For 9 films with (110) faces, the table gives the work function and surface energy as calculated in the unnamed plane-wave code at the r2SCAN level.

| crystal | crystal structure | film | work function (eV) | surface energy (J/m²) |
|---|---|---|---|---|
| FeCo(110) | CsCl type | 10.0 Å | 4.935 | 2.7 |
| Nb8In(110) | I4/mmm | 6.9 Å | 4.535 | 2.6 |
| Mo(110) | bcc | 4.5 Å | 4.408 | 2.9 |
| ScAuSn(110) | half-Heusler | 6.9 Å | 4.381 | 1.4 |
| NiW(110) | P4/mmm | 5.6 Å | 4.348 | 3.1 |
| NbN(110) | zinc blende | 10.1 Å | 4.202 | 1.0 |
| In(110) | I4/mmm | 9.7 Å | 4.081 | 0.4 |
| Zr2AsN(110) | P4/mmm | 7.6 Å | 3.448 | 0.0 |
| CeS(110) | rock salt | 16.1 Å | 2.357 | 1.3 |

- The work function ranges from 2.357 eV for CeS(110) to 4.935 eV for FeCo(110).
- The surface energy and the work function tend to rise together: a higher surface energy usually comes with a larger work function.
- NiW(110) and Nb8In(110) run counter to this tendency. The surface energy of NiW(110) (3.1 J/m²) exceeds that of Nb8In(110) (2.6 J/m²), whereas the work function of NiW(110) (4.348 eV) is smaller than that of Nb8In(110) (4.535 eV).